# Crystals of the NiAs type: lattice parameter c, Fermi velocity, bulk modulus and transverse speed of sound

The table below lists the lattice parameter c, Fermi velocity, bulk modulus and transverse speed of sound of 7 crystals of the NiAs type, all calculated at the PBEsol level with the unnamed code.

| crystal | c (Å) | mean Fermi velocity (×10⁵ m/s) | bulk modulus (GPa) | transverse speed of sound (km/s) |
|---|---|---|---|---|
| MoP | 6.3977 | 6.0 | 237.2 | 4.551 |
| NiGe | 4.8625 | 7.1 | 158.0 | 2.583 |
| IrPb | 5.6013 | 5.8 | 146.4 | 1.760 |
| AuSi | 5.4381 | 8.6 | 123.8 | 1.413 |
| PdPb | 5.5070 | 8.2 | 98.7 | 1.456 |
| AuPb | 5.5905 | 11.8 | 73.9 | 1.137 |
| SmY | 11.6455 | 0.7 | 28.6 | 1.725 |

A higher bulk modulus tends to accompany a higher transverse speed of sound in this table. The tendency does not hold for AuSi and SmY. Although the bulk modulus of AuSi is higher (123.8 GPa as against 28.6 GPa), its transverse speed of sound of 1.413 km/s is lower than the 1.725 km/s of SmY.